This table holds densities of 7 crystals of space group P2. None of it is measured. I calculated everything with PBE in the unnamed plane-wave code. The mean atomic mass is not computed. I derived it from the formula.

```
crystal    density (g/cm³)  mean atomic mass (u)
Hf6Al2O15              8.5                    59
In3SbAs2               6.6                   103
In5Sb2As3              6.4                   104
Cd5HgS6                5.7                    80
Si5O12                 2.4                    20
ZnS7                   1.7                    36
BeH2                   0.7                     4
```

The mean atomic mass and the density tend to rise together in this table. One exception: In5Sb2As3 has a higher mean atomic mass than Hf6Al2O15, 104 u against 59 u, but its density is lower, 6.4 g/cm³ against 8.5 g/cm³.

I note that In5Sb2As3 has the heavier atoms and still the lower density. The reason is the space per atom, 27.01 Å³ for In5Sb2As3 compared with 11.54 Å³ for Hf6Al2O15. The density is highest for Hf6Al2O15, with 8.5 g/cm³, and lowest for BeH2, with 0.7 g/cm³.

Volumes from PBE tend to be a little too large. The densities are therefore slightly too low.